Calculated values for crystals that contain lead, density and volume per atom

The following table gives calculated density and volume per atom for 16 crystals that contain lead. The calculations used LDA and were carried out in CP2K 2026.2. Note for newcomers: the mean atomic mass column comes from the chemical formula, not from the calculations.

```
crystal             density (g/cm³)  volume per atom (Å³)  mean atomic mass (u)
Al2SiPbO6 (P-3m1)              5.88                 10.89                 38.52
PbTiO3 (R3m)                   8.42                 11.95                 60.61
ZrTiPb2O6 (Pmm2)               8.19                 13.17                 64.95
Ti2SnPb3O9 (P4mm)              8.61                 12.61                 65.34
ZrSn2Pb3O9 (Amm2)              8.92                 13.59                 72.95
Si4Ge5Pb2C (P3m1)              6.08                 20.51                 75.16
Si3Ge6Sn2Pb (Cm)               5.58                 23.94                 80.39
Y6GaPbBC (P4mm)                6.12                 22.59                 83.32
MgPb3O4 (P4/mmm)               9.29                 15.86                 88.74
MgSnPb3S5 (I4mm)               6.64                 23.14                 92.49
PbSnS2 (P4/mmm)                6.82                 23.76                 97.51
Cd4Pb2Se3S3 (P3m1)             5.80                 28.56                 99.76
Ni3Pb2 (R-3m)                 12.59                 15.57                118.10
SiGePb2 (Pmm2)                 7.55                 28.33                128.78
Pb2SeS (R3m)                   8.47                 25.75                131.36
Zr2Pb3Te7 (I4/mmm)             7.31                 32.11                141.44
```

The table shows a positive tendency between mean atomic mass and volume per atom. A higher mean atomic mass mostly comes with a larger volume per atom. Ni3Pb2 and Si3Ge6Sn2Pb go against this tendency. The mean atomic mass of Ni3Pb2 (118.10 u) is higher than that of Si3Ge6Sn2Pb (80.39 u), yet its volume per atom (15.57 Å³) is smaller than the volume per atom of Si3Ge6Sn2Pb (23.94 Å³). Splitting the table by whether the crystals contain oxygen gives a mean volume per atom of 13.01 Å³ for those 6 crystals and 24.43 Å³ for the rest. These results do not establish that each crystal can be made. Some of them exist only as calculated structures.